Bulk modulus, Young's modulus and band gap of crystals that contain gallium

Below are 6 crystals that contain gallium. For each one the table gives the bulk modulus, Young's modulus and band gap, as calculated with PBEsol in Quantum ESPRESSO.

| crystal | bulk modulus (GPa) | Young's modulus (GPa) | band gap (eV) |
|---|---|---|---|
| Li2GaPt (F-43m) | 92.4 | 97 | 0.000 |
| Ba2TaGaO6 (Fm-3m) | 170.3 | 232 | 3.998 |
| ScGaIn2N4 (R-3m) | 196.9 | 272 | 1.155 |
| AlGa2N3 (P-3m1) | 243.5 | 413 | 1.585 |
| TiGaCu2 (Heusler) | 151.7 | 136 | 0.000 |
| Li2GaPd (F-43m) | 76.8 | 83 | 0.000 |

Crystals with a higher Young's modulus tend to have a larger band gap as well, though there are exceptions. Counterexample: ScGaIn2N4, Young's modulus 272 GPa, band gap 1.155 eV, against Ba2TaGaO6, Young's modulus 232 GPa, band gap 3.998 eV. The Young's modulus is higher for ScGaIn2N4, the band gap smaller.

Band gaps calculated with PBEsol tend to fall short of measured band gaps.